For 12 crystals of space group Pm-3m, I calculated the Young's modulus, volume per atom, density and formation energy with PBE as implemented in Quantum ESPRESSO. The results are collected in the following table.

| crystal | Young's modulus (GPa) | volume per atom (Å³) | density (g/cm³) | formation energy (eV/atom) |
|---|---|---|---|---|
| Ti3NbN4 | 466.7 | 9.93 | 6.12 | -1.5516 |
| Y4PSe3 | 112.6 | 23.60 | 5.48 | -1.7907 |
| La3InSi | 53.0 | 37.03 | 5.02 | -0.2534 |
| Sr3CdF8 | 70.1 | 15.98 | 4.57 | -3.4824 |
| Mg3ZnO4 | 250.4 | 9.77 | 4.30 | -2.3405 |
| Sr4SeS3 | 75.9 | 28.63 | 3.81 | -2.1339 |
| Ca3GeN | 92.2 | 22.36 | 3.07 | -0.7423 |
| CsLi3F4 | 41.2 | 17.17 | 2.78 | -2.3008 |
| Ca3GeAs | 47.6 | 33.25 | 2.67 | -0.5202 |
| Ca3GeP | 54.7 | 31.20 | 2.38 | -0.5987 |
| Na4H3I | 28.8 | 23.08 | 2.00 | -0.2797 |
| Li4H3Cl | 66.3 | 11.54 | 1.19 | -0.6553 |

As a rule, though with some exceptions, I find a higher density for crystals whose Young's modulus is higher. The tendency does not hold for Ca3GeN and La3InSi. The Young's modulus of Ca3GeN is higher (92.2 GPa, against 53.0 GPa for La3InSi). Its density is lower (3.07 g/cm³, against 5.02 g/cm³). The Young's modulus falls steadily as one element is replaced by the next heavier member of its group (Ca3GeN 92.2 GPa, Ca3GeP 54.7 GPa, Ca3GeAs 47.6 GPa). The Young's modulus ranges from 28.8 GPa for Na4H3I to 466.7 GPa for Ti3NbN4.